### Results for crystals of space group Pbcn: lattice parameter b and density

The table lists the lattice parameter b and density of 8 crystals of space group Pbcn. All values were calculated with PBE in GPAW.

| crystal | b (Å) | density (g/cm³) |
|---|---|---|
| W2C | 6.10 | 16.69 |
| Mo2C | 6.06 | 9.04 |
| SnO2 | 5.81 | 6.81 |
| ZrO2 | 5.78 | 5.41 |
| In2O3 | 5.58 | 7.23 |
| TiO2 | 5.57 | 4.21 |
| GeO2 | 5.41 | 6.06 |
| SiO2 | 5.10 | 4.17 |

The highest density in the table belongs to W2C, with 16.69 g/cm³. The lowest belongs to SiO2, with 4.17 g/cm³. The table shows a tendency. A larger lattice parameter b usually comes with a higher density. An exception appears with SnO2 and In2O3. With 5.81 Å, SnO2 has the larger lattice parameter b, while In2O3 has 5.58 Å. The density of SnO2, 6.81 g/cm³, is lower than the 7.23 g/cm³ of In2O3. The series SiO2 4.17 g/cm³, GeO2 6.06 g/cm³, SnO2 6.81 g/cm³ follows one group of the periodic table downward. Each step raises the density.